Using TPSS as implemented in VASP, we computed the band gaps of 12 crystals of space group Fm-3m. The table below summarizes these values. The calculations start from structures that had already been relaxed with PBEsol. The mean atomic mass listed here is fixed by the formula and is therefore not an outcome of the calculations.

```
crystal    band gap (eV)  mean atomic mass (u)
SrHfRu2O6          0.000                  56.4
LaScAl2O6          1.881                  33.4
ZrNbPb2O6          0.000                  69.5
SrTi2SnO6          1.440                  39.8
Sr2ZrTiO6          2.587                  41.0
Sr2VAlO6           1.317                  34.9
Rb2SnI6            0.000                 116.8
Ti2SnPbO6          1.246                  51.8
FePb2BiO6          0.000                  77.5
TiMnPb2O6          0.641                  61.3
LaAl2BiO6          2.338                  49.8
LaYAl2O6           3.158                  37.8
```

There is a broad tendency for the band gap to be smaller in crystals whose mean atomic mass is higher. Compare Sr2ZrTiO6 with Sr2VAlO6. The mean atomic mass is higher for Sr2ZrTiO6 (41.0 u against 34.9 u), but the band gap of Sr2ZrTiO6 is larger (2.587 eV against 1.317 eV). LaAl2BiO6 and SrTi2SnO6 likewise do not follow the pattern: with a mean atomic mass of 49.8 u, LaAl2BiO6 lies above SrTi2SnO6 at 39.8 u, but the band gap of LaAl2BiO6, 2.338 eV, is larger than the 1.440 eV found for SrTi2SnO6.